Computed maximum zone-centre phonon frequency without LO shift and minimum direct gap across crystals of two elements

This table gives the maximum zone-centre phonon frequency without LO shift and minimum direct gap of 12 crystals of two elements as calculated with PBE in SIESTA 5.4.2. Mean atomic masses were worked out from the formulas and do not depend on the method of calculation.

```
crystal    structure  mean atomic mass (u)  max. phonon at Γ, no LO shift (cm⁻¹)  minimum direct gap (eV)
Ta2O5           Cmmm                    63                                 840.7                    2.719
OsSb2           Pnnm                   145                                 222.9                    0.727
OsSi           P2_13                   109                                 478.5                    0.557
SrO2          I4/mmm                    40                                 875.2                    3.021
SiC7           P-43m                    14                                1208.8                    2.966
Si5Sn           Imm2                    43                                 494.1                    0.630
Li3Sb          Fm-3m                    36                                 362.1                    2.196
TiC      zinc blende                    30                                 542.2                    0.452
SbF3           Fm-3m                    45                                 318.2                    3.311
CdS      zinc blende                    72                                 229.2                    1.170
SiC2            P3m1                    17                                1116.6                    2.882
La2O3          P-3m1                    65                                 427.0                    3.992
```

In most pairs of crystals, the one with the higher maximum zone-centre phonon frequency without LO shift has the lower mean atomic mass. The maximum zone-centre phonon frequency without LO shift of Ta2O5 is higher than that of Li3Sb, 840.7 cm⁻¹ compared with 362.1 cm⁻¹, and still its mean atomic mass is higher: 63 u for Ta2O5, 36 u for Li3Sb. If only the 3 crystals that contain carbon are taken, the mean maximum zone-centre phonon frequency without LO shift is 955.9 cm⁻¹. For the crystals that remain it is 472.0 cm⁻¹.